Computed work function, surface energy, density of states near the Fermi level and mean nearest-neighbour distance for films that contain carbon

The following table gives calculated values of work function, surface energy, density of states near the Fermi level and mean nearest-neighbour distance for 15 films that contain carbon. The calculations were carried out in VASP 6.6.1 at the PBE level.

| crystal | crystal structure | film | work function (eV) | surface energy (J/m²) | DOS within 0.2 eV of the Fermi level (states/eV per atom) | mean nearest-neighbour distance (Å) |
|---|---|---|---|---|---|---|
| CrTeC(100) | Pmn2_1 | 6.8 Å | 4.429 | 0.43 | 0.3 | 1.993 |
| Nb2CN(11-20) | P3m1 | 4.9 Å | 3.874 | 1.31 | 0.4 | 2.006 |
| TaVC(11-20) | P3m1 | 4.5 Å | 3.708 | 3.27 | 0.9 | 2.024 |
| TaNbC2(10-10) | R-3m | 4.6 Å | 4.402 | 3.40 | 0.5 | 2.058 |
| Hf3CN2(10-10) | P-3m1 | 5.6 Å | 3.847 | 2.70 | 0.5 | 2.075 |
| Hf2TiC3(10-10) | P-3m1 | 8.4 Å | 3.646 | 3.82 | 0.6 | 2.136 |
| Nb3CN2(001) | Immm | 9.5 Å | 3.415 | 1.75 | 0.5 | 2.138 |
| TiTaC2(110) | P4/mmm | 6.6 Å | 3.681 | 1.52 | 0.3 | 2.150 |
| TaNb2C3(001) | Immm | 9.5 Å | 3.775 | 2.92 | 0.4 | 2.168 |
| HfTiC2(11-20) | R-3m | 4.8 Å | 3.777 | 3.57 | 0.5 | 2.172 |
| HfNbC2(010) | Pmmn | 4.6 Å | 3.260 | 1.75 | 0.4 | 2.189 |
| Hf2CN(010) | Pmmn | 4.6 Å | 2.502 | 1.76 | 0.4 | 2.204 |
| ZrInCN(110) | P4/mmm | 9.3 Å | 3.541 | 0.76 | 0.2 | 2.215 |
| Zr4C3N(11-20) | R-3m | 5.0 Å | 3.347 | 3.23 | 0.5 | 2.268 |
| GePb2C(10-10) | P6_3mc | 10.7 Å | 4.288 | 0.26 | 0.4 | 2.435 |

On the whole, the surface energy is higher where the density of states near the Fermi level is higher, even if not every pair of crystals follows this pattern. One pair that departs from this trend is Nb3CN2(001) and TaNb2C3(001). Although the density of states near the Fermi level of Nb3CN2(001) is higher (0.5 states/eV per atom compared with 0.4 states/eV per atom), its surface energy of 1.75 J/m² is lower than the 2.92 J/m² found for TaNb2C3(001). The calculated surface energy reaches its largest value for Hf2TiC3(10-10), namely 3.82 J/m², and its smallest for GePb2C(10-10), namely 0.26 J/m².